For 12 crystals that contain oxygen we calculated volume per atom and density with PBEsol+U, using Quantum ESPRESSO, and collected the results in the table. The column for mean atomic mass is taken from the formula, not from the calculations.

```
crystal    structure  volume per atom (Å³)  density (g/cm³)  mean atomic mass (u)
Ti2SnO6         C222                21.126             2.71                 34.49
K2PdO2          Immm                16.827             4.28                 43.32
ZrTiPb2O6       P4mm                13.419             8.04                 64.95
Sr2YFeO6       Fm-3m                12.843             5.38                 41.60
Ba2TiMnO6      Fm-3m                12.309             6.39                 47.35
ZnO         wurtzite                11.867             5.69                 40.69
TiO2        I4_1/amd                11.478             3.85                 26.62
LiPtClO6        P312                10.468             5.88                 37.05
MgTiO3           R3c                10.200             3.91                 24.03
Ga2O3           R-3c                 9.726             6.40                 37.49
TiO2        P4_2/nmc                 9.701             4.56                 26.62
LiNiClO6        P312                 9.467             3.84                 21.90
```

The volume per atom and the mean atomic mass tend to rise together: a larger volume per atom usually comes with a higher mean atomic mass. An exception appears with Ti2SnO6 (volume per atom 21.126 Å³, mean atomic mass 34.49 u) and Ba2TiMnO6 (volume per atom 12.309 Å³, mean atomic mass 47.35 u): the crystal with the larger volume per atom, Ti2SnO6, has the lower mean atomic mass. Another case that does not fit is TiO2 (I4_1/amd) compared with Ga2O3. With 11.478 Å³, TiO2 (I4_1/amd) has a larger volume per atom than Ga2O3 with 9.726 Å³, and still the mean atomic mass of TiO2 (I4_1/amd) (26.62 u) is lower than that of Ga2O3 (37.49 u). No crystal here exceeds the volume per atom of Ti2SnO6, which is 21.126 Å³, and none falls below that of LiNiClO6, which is 9.467 Å³.